6 films with (110) faces that contain ruthenium, density of states near the Fermi level and work function. All values calculated with LDA in GPAW 26.7.0. The calculations use structures relaxed earlier with r2SCAN.

```
crystal,crystal structure,film,DOS within 0.2 eV of the Fermi level (states/eV per atom),work function (eV)
NbAlRu2(110),P4/mmm,8.7 Å,0.57,4.826
RuMoSi(110),half-Heusler,10.2 Å,0.68,4.704
Ta3Ru(110),P4/mmm,9.0 Å,0.96,4.774
AlRu(110),CsCl type,16.8 Å,0.87,5.012
Al3Ru2(110),I4/mmm,6.5 Å,0.58,4.828
TiRu(110),CsCl type,10.8 Å,0.70,4.735
```

The data show no clear dependence of work function on density of states near the Fermi level. The work function of AlRu(110), 5.012 eV, is the largest in the table. That of RuMoSi(110), 4.704 eV, is the smallest. Of the crystals listed, 3 contain aluminium. Their mean work function is 4.889 eV, against 4.738 eV for the others.